## Density and volume per atom in a set of elemental crystals

This table gathers calculated density and volume per atom for 8 elemental crystals. The calculations were done in VASP with revPBE+D4.

```
crystal  structure  density (g/cm³)  volume per atom (Å³)
Ru             hcp             12.4                  13.5
Ir             hcp             22.7                  14.1
Re             hcp             21.1                  14.6
Ga          I4/mmm              6.8                  17.1
Sb             hcp              7.9                  25.5
Sb            R-3m              6.9                  29.2
Sn         diamond              5.6                  35.4
K              bcc              0.9                  75.5
```

Crystals with a larger volume per atom mostly have a lower density. Not every pair fits. Ir has a volume per atom of 14.1 Å³ and Ru one of 13.5 Å³, so the volume per atom of Ir is larger, but the density of Ir is higher: 22.7 g/cm³, compared with 12.4 g/cm³ for Ru.

Because density equals the mean atomic mass over the volume per atom, a crystal with more room per atom can still be the denser one if its atoms are heavy enough. This is what happens for Ir, whose atoms average 192 u, against 101 u for Ru. The highest density belongs to Ir (22.7 g/cm³). The lowest density belongs to K (0.9 g/cm³).